We consider 6 crystals of three elements. Their band gap and effective hole mass were computed in VASP at the SCAN level and are listed below. The crystal structures had been relaxed beforehand with PBEsol.

| crystal | structure | band gap (eV) | hole mass (mₑ) |
|---|---|---|---|
| AlGaSe3 | Cm | 1.0 | 0.8 |
| ScGaN2 | R-3m | 1.2 | 0.6 |
| ZrSiC2 | R3m | 1.3 | 0.8 |
| NaLiS2 | P6_3/mmc | 1.3 | 0.8 |
| HfGeO4 | Pmmn | 1.6 | 1.5 |
| CsAgCl2 | Cmcm | 2.8 | 1.3 |

The effective hole mass and the band gap tend to rise together. Where the effective hole mass is larger, the band gap is mostly larger too. Not every pair follows this. AlGaSe3 has an effective hole mass of 0.8 mₑ, and ScGaN2 one of 0.6 mₑ. The band gap of AlGaSe3 is smaller, however, at 1.0 eV compared with 1.2 eV. The band gap spans a range from 1.0 eV for AlGaSe3 to 2.8 eV for CsAgCl2.